**Calculated maximum atomic spin moment, formation energy and volume per atom of crystals of four elements**

The maximum atomic spin moment, formation energy and volume per atom of 17 crystals of four elements are collected here. Each value is the result of a calculation with PBE+U in VASP.

```
crystal     structure  max. spin moment of an atom (μB)  formation energy (eV/atom)  volume per atom (Å³)
SrMn2B2O6       I-42m                               4.6                      -2.655                  14.0
NaVFeO4          Cmcm                               3.7                      -2.151                  12.8
ScNbMn2O6          R3                               4.6                      -2.877                  12.1
Ca3CrRuO6        C2/c                               3.5                      -2.579                  12.5
RbNa2CrO3        Pnma                               3.0                      -1.741                  16.2
Mn3SiSn3O8     Cmc2_1                               4.5                      -1.866                  19.7
CsK2Mn3F9    P6_3/mmc                               4.7                      -3.004                  16.6
VCrBeO4        P2_1/c                               2.9                      -2.653                   9.7
GdV6Sn4Pb2     P6/mmm                               6.9                      -0.073                  19.3
Rb3V2O2F7        C2/c                               1.1                      -3.007                  17.6
VMnBiO5           P-1                               4.6                      -2.149                  15.0
NaSr3VO6         R-3c                               0.0                      -2.833                  14.1
Na2Co2O3F2         C2                               2.9                      -1.868                  14.8
CrTlW2O8        P-3m1                               2.9                      -2.047                  18.5
Ba2VSi2O8        P4bm                               1.0                      -3.230                  15.1
Li4MnNi3O8       R-3m                               3.1                      -1.730                   8.8
V4Cr3AgO12         P1                               3.0                      -2.148                  10.4
```

GdV6Sn4Pb2 has the highest formation energy in the table, -0.073 eV/atom. The lowest formation energy belongs to Ba2VSi2O8, at -3.230 eV/atom. Sorted by formation energy, the crystals show no orderly pattern in their maximum atomic spin moments. With -3.004 eV/atom and -3.007 eV/atom, CsK2Mn3F9 and Rb3V2O2F7 have almost equal formation energies. Their maximum atomic spin moments, 4.7 μB and 1.1 μB, are clearly apart.